## Computed density and volume per atom of crystals of space group Pmn2_1

The table gives density and volume per atom of 13 crystals of space group Pmn2_1. These are calculated values, obtained with CHGNet 0.3.0 in the chgnet package. The calculations do not give the mean atomic mass. The formula fixes it.

| crystal | mean atomic mass (u) | density (g/cm³) | volume per atom (Å³) |
|---|---|---|---|
| SiGeO4 | 27 | 5.13 | 8.88 |
| SnSiO4 | 35 | 5.73 | 10.18 |
| TiGeO4 | 31 | 4.99 | 10.22 |
| GaAl3N4 | 26 | 3.94 | 10.88 |
| HfGeO4 | 53 | 7.78 | 11.20 |
| ZrGeO4 | 38 | 5.48 | 11.50 |
| TiSnO4 | 38 | 5.50 | 11.61 |
| ZrSnO4 | 46 | 5.83 | 13.00 |
| ZnSiB2C | 25 | 3.24 | 13.03 |
| TaVO5 | 45 | 5.51 | 13.43 |
| TaNbO5 | 51 | 5.84 | 14.36 |
| NiRuGe2 | 76 | 8.74 | 14.48 |
| GaInP2 | 62 | 4.44 | 23.07 |

GaInP2 has the largest volume per atom in the table, at 23.07 Å³. SiGeO4 has the smallest, at 8.88 Å³. The trend is positive. Crystals whose volume per atom is larger usually show a higher mean atomic mass. ZnSiB2C and SnSiO4 go against this. ZnSiB2C has the larger volume per atom (13.03 Å³ against 10.18 Å³), yet its mean atomic mass is lower: 25 u against 35 u.